Transverse speed of sound, Poisson's ratio, volume per atom and shear modulus of crystals that contain oxygen

The transverse speed of sound, Poisson's ratio, volume per atom and shear modulus of 8 crystals that contain oxygen follow. They were calculated with the unnamed plane-wave code, using r2SCAN.

| crystal | structure | transverse speed of sound (km/s) | Poisson's ratio | volume per atom (Å³) | shear modulus (GPa) |
|---|---|---|---|---|---|
| CsLiWO4 | F-43m | 1.8 | 0.329 | 21.479 | 14.24 |
| SiGeO4 | F-43m | 4.2 | 0.358 | 18.699 | 43.80 |
| Li2Ag2SO | Immm | 1.4 | 0.422 | 17.144 | 8.38 |
| Th2SiGeO8 | I-4m2 | 2.9 | 0.350 | 13.944 | 57.52 |
| MgZr4ZnO10 | Amm2 | 3.5 | 0.338 | 13.531 | 57.29 |
| ScGa11Ge6O30 | P1 | 3.6 | 0.326 | 11.153 | 68.74 |
| AlInO3 | R3c | 4.2 | 0.261 | 10.173 | 108.33 |
| AgPO3 | Fd-3m | 4.0 | 0.307 | 9.671 | 103.49 |

- As a rule, the shear modulus is lower where the volume per atom is larger. The rule is not strict.
- Not every pair fits. For CsLiWO4 the volume per atom is 21.479 Å³ and the shear modulus is 14.24 GPa. For Li2Ag2SO they are 17.144 Å³ and 8.38 GPa. The shear modulus of CsLiWO4 is higher, although its volume per atom is larger.
- CsLiWO4 has the largest volume per atom in the table, 21.479 Å³. AgPO3 has the smallest volume per atom, 9.671 Å³.